## Band gaps, computed for crystals of space group Cmcm

For 7 crystals of space group Cmcm, this entry gives band gaps as obtained from r2SCAN+rVV10 calculations in VASP. Structural relaxation preceded these calculations and was done with rev-vdW-DF2. The column of mean atomic masses is taken from the formulas and not from the calculations.

```
crystal     mean atomic mass (u)  band gap (eV)
CoSnH3                     36.13           0.00
TlI                       165.64           2.37
Ge2SbTe2I3                112.87           0.00
AgBiTeCl2                 103.07           1.90
InB2P3                     38.23           0.00
PbSe                      143.09           1.09
CdSe                       95.69           0.25
```

In most cases, a crystal whose band gap is larger also has a higher mean atomic mass. Against the trend, CdSe combines a larger band gap than Ge2SbTe2I3 (0.25 eV versus 0.00 eV) with a lower mean atomic mass (95.69 u versus 112.87 u).